# Calculated longitudinal speed of sound and density of crystals that contain silicon

The longitudinal speed of sound and density of 15 crystals that contain silicon are given below. These values come from calculations with PET-OMAD-S in UPET.

\begin{tabular}{lrr}
\hline
crystal & longitudinal speed of sound (km/s) & density (g/cm³) \\
\hline
VCoSi (half-Heusler) & 7.48 & 5.9 \\
SiGe4SnC6 (Cm) & 7.74 & 5.7 \\
Y2Si2O7 (C2/m) & 7.38 & 4.0 \\
ZrSi5C6 (R3) & 9.67 & 3.8 \\
Si3Ge5 (P-43m) & 5.52 & 4.3 \\
Si3GeSn2 (Imm2) & 4.87 & 4.4 \\
Si3GeSn3 (Cm) & 4.48 & 4.7 \\
HfTi2MoSi8 (Pm) & 6.66 & 5.7 \\
Si4GeSn2C5 (Cm) & 7.57 & 5.0 \\
Ta2NbSi6 (C222) & 6.50 & 8.0 \\
Si5GeSn2 (P1) & 5.37 & 4.0 \\
Ni3IrSi8 (Pm-3m) & 6.26 & 6.0 \\
Pt4Si3Ge (Pmc2\_1) & 4.51 & 12.8 \\
SrSi2 (P4\_132) & 5.33 & 3.5 \\
TiMoSiGe (P3m1) & 5.93 & 6.7 \\
\hline
\end{tabular}

Does the density follow the longitudinal speed of sound? For these crystals, no clear pattern emerges. Compare Si3GeSn3 and Pt4Si3Ge. Their longitudinal speeds of sound are nearly equal, 4.48 km/s and 4.51 km/s. Their densities differ clearly, 4.7 g/cm³ against 12.8 g/cm³.